For 12 crystals of space group C2/m that contain carbon, volume per atom and formation energy were calculated with PBE in VASP 6.6.1 and are given in the table. The mean atomic mass was derived from the formula alone.

| crystal | mean atomic mass (u) | volume per atom (Å³) | formation energy (eV/atom) |
|---|---|---|---|
| Hf6CN5 | 96.08 | 11.81 | -1.66 |
| Ta4NbCrC4 | 91.67 | 12.48 | -0.46 |
| ZrTa5C6 | 89.00 | 11.48 | -0.71 |
| Ta4VC5 | 83.48 | 10.88 | -0.60 |
| TiTa3C4 | 79.85 | 10.99 | -0.75 |
| Er2Ga3Fe14C2 | 64.26 | 12.64 | -0.15 |
| Tb2Ga3Fe14C2 | 63.47 | 12.78 | -0.14 |
| Pr8Mn5C12 | 61.84 | 16.62 | -0.05 |
| Sm2Mn17C2 | 59.94 | 12.58 | -0.04 |
| Zr6CN5 | 52.45 | 12.29 | -1.65 |
| TbSc2NiC4 | 44.45 | 12.11 | -0.34 |
| Ti6CN5 | 30.77 | 9.69 | -1.61 |

On the whole, a larger volume per atom went with a higher formation energy in this table. The comparison of Zr6CN5 with Ta4VC5 ran the other way. With 12.29 Å³ against 10.88 Å³, Zr6CN5 had the larger volume per atom, yet its formation energy of -1.65 eV/atom was lower than the -0.60 eV/atom of Ta4VC5.

Likewise, Hf6CN5 had a larger volume per atom than TiTa3C4 (11.81 Å³ against 10.99 Å³), while the formation energy of Hf6CN5 (-1.66 eV/atom) was lower than that of TiTa3C4 (-0.75 eV/atom). In volume per atom, the table spanned 9.69 Å³ (Ti6CN5) to 16.62 Å³ (Pr8Mn5C12). Although Zr6CN5 and TbSc2NiC4 were close in volume per atom (12.29 Å³, 12.11 Å³), their formation energy was not: -1.65 eV/atom for Zr6CN5, -0.34 eV/atom for TbSc2NiC4. With PBE, volumes tend to come out slightly too large and densities correspondingly slightly too low.